Comparing estimated Vickers hardness, lattice thermal conductivity at 300 K and elastic constant C13 among crystals that contain indium

For 9 crystals that contain indium, the estimated Vickers hardness, lattice thermal conductivity at 300 K and elastic constant C13 were computed with PET-OMAD-S. The program used was UPET. The table summarises the results.

| crystal | structure | estimated Vickers hardness (GPa) | lattice thermal conductivity at 300 K (W/(m K)) | C13 (GPa) |
|---|---|---|---|---|
| InAlN2 | P3m1 | 10.7 | 78.36 | 94 |
| AlIn4N5 | R3m | 8.3 | 47.78 | 87 |
| Ga3In2N5 | R3m | 10.8 | 49.72 | 86 |
| AlIn2P3 | P3m1 | 5.0 | 28.50 | 41 |
| AlIn3P4 | P3m1 | 4.8 | 29.68 | 40 |
| Ga2In4As3P3 | P3m1 | 4.5 | 13.09 | 35 |
| InBSbP | P3m1 | 6.4 | 24.82 | 34 |
| AlIn3As4 | P3m1 | 3.9 | 12.60 | 30 |
| AlIn3Sb4 | P3m1 | 3.2 | 7.17 | 23 |

The table suggests a connection between lattice thermal conductivity at 300 K and elastic constant C13. Crystals with a higher lattice thermal conductivity at 300 K usually show a higher elastic constant C13 as well. The tendency does not hold for every pair. Compare Ga3In2N5 and AlIn4N5: Ga3In2N5 has the higher lattice thermal conductivity at 300 K (49.72 W/(m K) against 47.78 W/(m K)), while its elastic constant C13 is lower (86 GPa against 87 GPa).

The series AlIn3P4 29.68 W/(m K), AlIn3As4 12.60 W/(m K), AlIn3Sb4 7.17 W/(m K) is instructive. Only one element changes, moving down a group of the periodic table, and the lattice thermal conductivity at 300 K falls at every step. Among these crystals, the lattice thermal conductivity at 300 K is highest for InAlN2 and lowest for AlIn3Sb4, with values of 78.36 W/(m K) and 7.17 W/(m K) respectively.